The table reports density, mean nearest-neighbour distance and maximum zone-centre phonon frequency without LO shift for 11 crystals that contain selenium. These values were not measured but calculated, with Stillinger-Weber in LAMMPS 22 Jul 2025. The mean atomic mass is not a result of the calculations but follows directly from the chemical formula.

```
crystal       structure  density (g/cm³)  mean nearest-neighbour distance (Å)  max. phonon at Γ, no LO shift (cm⁻¹)  mean atomic mass (u)
Zn2SeS           Pmn2_1            4.687                               2.3821                                451.76                 60.45
Zn6Te2SeS3         Pmm2            4.883                               2.4387                                440.09                 68.55
Zn3Hg2Se4S          R3m            6.471                               2.4588                                408.00                 94.53
ZnCd5SeS5          P31m            4.908                               2.4683                                417.77                 72.23
Zn2Cd2TeSe3        Pmm2            5.628                               2.5369                                308.23                 90.01
Zn2HgSe3     I2_12_12_1            6.798                               2.5717                                298.57                 94.71
Cd4Se3S            P3m1            5.535                               2.5812                                358.77                 89.83
Hg4TeSeS2         P-4m2            8.016                               2.5897                                336.04                134.13
Cd3HgTe2Se2        Pmm2            6.417                               2.6968                                244.96                118.87
Hg5Te3Se2            Cm            8.168                               2.6999                                207.24                154.37
CdHg4Te4Se          R3m            7.664                               2.7461                                201.15                150.41
```

The highest maximum zone-centre phonon frequency without LO shift in the table is found for Zn2SeS (451.76 cm⁻¹), and the lowest maximum zone-centre phonon frequency without LO shift for CdHg4Te4Se (201.15 cm⁻¹). Crystals with a larger mean nearest-neighbour distance tend to have a lower maximum zone-centre phonon frequency without LO shift.

One deviation is seen for Cd4Se3S compared with Zn2Cd2TeSe3: the mean nearest-neighbour distance is larger for Cd4Se3S (2.5812 Å) than for Zn2Cd2TeSe3 (2.5369 Å), whereas the maximum zone-centre phonon frequency without LO shift of Cd4Se3S (358.77 cm⁻¹) is higher than that of Zn2Cd2TeSe3 (308.23 cm⁻¹). In the comparison of Hg4TeSeS2 with Zn2HgSe3, a similar deviation is observed. The larger mean nearest-neighbour distance is found for Hg4TeSeS2, with 2.5897 Å against 2.5717 Å, while the maximum zone-centre phonon frequency without LO shift of Hg4TeSeS2, 336.04 cm⁻¹, is higher than the 298.57 cm⁻¹ calculated for Zn2HgSe3. For the remaining crystals the mean maximum zone-centre phonon frequency without LO shift is 252.03 cm⁻¹, whereas for the 6 crystals that contain sulfur it is 402.07 cm⁻¹.